The table lists the electron affinity, minimum direct gap and ionisation energy of 10 films with (11-20) faces that contain carbon. All values were calculated with PBEsol in VASP.

| crystal | crystal structure | film | electron affinity (eV) | minimum direct gap (eV) | ionisation energy (eV) |
|---|---|---|---|---|---|
| SnC(11-20) | wurtzite | 5.3 Å, H-capped | 2.07 | 3.152 | 4.996 |
| K3Ca3C3S2O7F3(11-20) | – | 8 Å, S at the surface | 2.09 | 3.478 | 5.542 |
| SiC(11-20) | wurtzite | 10.8 Å, H-capped | 2.40 | 2.623 | 5.026 |
| Sc2CS(11-20) | P3m1 | 5.6 Å | 2.49 | 1.071 | 3.549 |
| HfSiC2(11-20) | R3m | 9.9 Å | 3.01 | 0.938 | 3.782 |
| ScAlTeC(11-20) | R3m | 7.6 Å | 3.53 | 0.853 | 4.186 |
| TiSiC2(11-20) | P6_3mc | 8.1 Å | 3.72 | 0.612 | 4.332 |
| VAlC2(11-20) | R3m | 6.5 Å | 3.87 | 0.746 | 4.452 |
| CdSiCS(11-20) | P3m1 | 6.7 Å | 3.89 | 1.202 | 4.884 |
| Zn5Si5Te2C5S3(11-20) | – | 8 Å, Te at the surface | 3.91 | 0.627 | 4.528 |

K3Ca3C3S2O7F3(11-20) has the largest minimum direct gap of the table, 3.478 eV. TiSiC2(11-20) has the smallest, 0.612 eV. The table shows a tendency. A larger electron affinity usually comes with a smaller minimum direct gap. An exception appears with CdSiCS(11-20) and ScAlTeC(11-20). With 3.89 eV, CdSiCS(11-20) has the larger electron affinity, while ScAlTeC(11-20) has 3.53 eV. The minimum direct gap of CdSiCS(11-20), 1.202 eV, is larger than the 0.853 eV of ScAlTeC(11-20).